This table holds calculated outward shift of the neighbours and maximum shift of a host atom for 9 tin vacancies. I ran the calculations in SevenNet at the SevenNet-0+D3(BJ) level.

```
crystal   crystal structure                                                defect  mean outward shift of neighbours (Å)  max. shift of a host atom (Å)
SiSn7                 P-43m  Sn vacancy (next to 1 Si and 3 Sn), cell of 31 atoms                                 -0.47                          0.510
TiSnS4                P-3m1                          Sn vacancy, cell of 23 atoms                                 -0.26                          1.726
HfSnSe4               P-3m1                          Sn vacancy, cell of 23 atoms                                 -0.10                          1.076
SnSe2             CdI2 type                          Sn vacancy, cell of 26 atoms                                 -0.18                          0.953
SnSiO4                   P2            Sn vacancy (site 1 of 2), cell of 35 atoms                                 -0.36                          0.956
ZnSnO3                  R32                          Sn vacancy, cell of 39 atoms                                  0.16                          0.296
GeSnSe3S               P3m1                          Sn vacancy, cell of 23 atoms                                 -0.03                          1.142
SnSeS                P6_3mc                          Sn vacancy, cell of 23 atoms                                 -0.01                          1.125
HfSnO4                   Cm            Sn vacancy (site 2 of 2), cell of 35 atoms                                  0.04                          0.594
```

There is no clear tendency linking the maximum shift of a host atom with the outward shift of the neighbours among these crystals. Of the crystals listed, the Sn vacancy in ZnSnO3 has the largest outward shift of the neighbours (0.16 Å) and the Sn vacancy in SiSn7 the smallest outward shift of the neighbours (-0.47 Å).